### Crystals with the Heusler structure that contain mercury: net spin moment per atom and lattice parameter a

We calculated net spin moment per atom and lattice parameter a for 7 crystals with the Heusler structure that contain mercury with r2SCAN, running VASP 6.6.1. The values follow.

```
crystal  net moment per atom (μB)  a (Å)
MnNi2Hg                      1.28   6.05
LiErHg2                      0.75   7.05
LiGdHg2                      1.86   7.12
LiSmHg2                      1.53   7.29
LiNdHg2                      1.03   7.33
Eu2AlHg                      3.49   7.66
Eu2InHg                      3.49   7.80
```

A larger net spin moment per atom tends to go with a larger lattice parameter a, though not without exceptions. LiGdHg2 and LiNdHg2 go against this tendency. The net spin moment per atom of LiGdHg2 is 1.86 μB and that of LiNdHg2 is 1.03 μB, but the lattice parameter a of LiGdHg2, 7.12 Å, is smaller than that of LiNdHg2, 7.33 Å. Lattice parameter a ranges from 6.05 Å for MnNi2Hg to 7.80 Å for Eu2InHg.